**Calculated values of elastic constant C12, minimum optical phonon frequency, formation energy and elastic constant C11 across crystals that contain oxygen**

The table that follows reports the elastic constant C12, minimum optical phonon frequency, formation energy and elastic constant C11 of 7 crystals that contain oxygen, each calculated with PBEsol in the unnamed code.

| crystal | structure | C12 (GPa) | min. optical phonon at Γ (cm⁻¹) | formation energy (eV/atom) | C11 (GPa) |
|---|---|---|---|---|---|
| Ni3O4 | Fd-3m | 193.2 | 176.3 | -0.86 | 292 |
| Ca2Cr2O5 | P4/mmm | 189.6 | -91.3 | -2.33 | 249 |
| LuAl2GaO6 | R3 | 174.9 | 146.7 | -2.85 | 363 |
| Ti6NO2 | P-31m | 141.6 | 172.9 | -1.78 | 351 |
| Mg2ZnCdO4 | P3m1 | 93.5 | 54.0 | -1.92 | 164 |
| TiSiO4 | P-3m1 | 86.4 | -160.9 | -2.87 | 150 |
| Ba2Fe2H2Se2O | I4/mmm | 60.0 | 69.6 | -0.88 | 114 |

There is a broad tendency for the elastic constant C12 to be higher in crystals whose elastic constant C11 is higher. Compare LuAl2GaO6 with Ni3O4. The elastic constant C11 is higher for LuAl2GaO6 (363 GPa against 292 GPa), but the elastic constant C12 of LuAl2GaO6 is lower (174.9 GPa against 193.2 GPa). Among these crystals, LuAl2GaO6 has the highest elastic constant C11 at 363 GPa, while Ba2Fe2H2Se2O has the lowest at 114 GPa. Where the table lists a negative phonon frequency, this should be read as an imaginary frequency, which means the structure is not stable in this form.